The table below lists Fermi velocity and density of states near the Fermi level for 7 crystals of space group R-3m that contain tungsten, calculated with vdW-DF-C09 in SIESTA 5.4.2. Geometries come from an earlier relaxation with PBEsol. Note on the mass column: it is determined by the formula and involves no calculation.

| crystal | mean atomic mass (u) | mean Fermi velocity (×10⁵ m/s) | DOS within 0.2 eV of the Fermi level (states/eV per atom) |
|---|---|---|---|
| W3Mo | 161.87 | 7.8 | 0.496 |
| TaWC2 | 97.20 | 7.5 | 0.370 |
| NbWC2 | 75.19 | 7.0 | 0.415 |
| ReW3 | 184.43 | 6.7 | 0.706 |
| VWC2 | 64.70 | 5.7 | 0.515 |
| FeW3 | 151.84 | 4.6 | 0.778 |
| MnW3 | 151.61 | 4.6 | 0.814 |

Fermi velocity and density of states near the Fermi level run against each other here: a higher Fermi velocity mostly comes with a lower density of states near the Fermi level. The tendency breaks for W3Mo and TaWC2. Although the Fermi velocity of W3Mo (7.8 ×10⁵ m/s) is higher than that of TaWC2 (7.5 ×10⁵ m/s), the density of states near the Fermi level of W3Mo (0.496 states/eV per atom) is higher than that of TaWC2 (0.370 states/eV per atom). Density of states near the Fermi level ranges from 0.370 states/eV per atom for TaWC2 to 0.814 states/eV per atom for MnW3. The substitution series VWC2 0.515 states/eV per atom, NbWC2 0.415 states/eV per atom, TaWC2 0.370 states/eV per atom shows density of states near the Fermi level falling with every step down the group.